Below are 15 crystals that contain ruthenium. For each, net spin moment per atom and volume per atom were computed with PBEsol in VASP.

| crystal | structure | net moment per atom (μB) | volume per atom (Å³) |
|---|---|---|---|
| Co5Ru | Amm2 | 1.12 | 10.819 |
| CaZrRu2O6 | R32 | 0.18 | 10.842 |
| HfTi2RuO8 | C2/m | 0.17 | 10.884 |
| V2RuBiO6 | R3 | 0.01 | 10.919 |
| Sr3Ti2RuO9 | P-3m1 | 0.13 | 11.845 |
| Fe2NiRu2 | I4mm | 0.95 | 11.922 |
| Ba2AlRuO6 | Fm-3m | 0.28 | 12.091 |
| BaSrRu2O6 | Pmma | 0.32 | 12.269 |
| Ni2Ru2SiGe | P4mm | 0.23 | 12.430 |
| Ni3Ru5 | Im-3m | 0.08 | 12.469 |
| MnNi2Pt3Ru2 | Cmmm | 0.32 | 13.119 |
| TiRuPb4O8 | Cmmm | 0.14 | 13.846 |
| Ba4NbRuPb2O12 | I4/mmm | 0.10 | 14.843 |
| Sc2TaNbFe2Ru2 | P4mm | 0.03 | 14.934 |
| SmRu3Si2 | P6/mmm | 0.80 | 16.001 |

Here the net spin moment per atom of a crystal does not help to predict its volume per atom. The net spin moment per atom of Co5Ru is the largest here, at 1.12 μB. That of V2RuBiO6 is the smallest, at 0.01 μB. Split the table. The 8 crystals that contain oxygen average 0.17 μB in net spin moment per atom, the remaining ones 0.50 μB.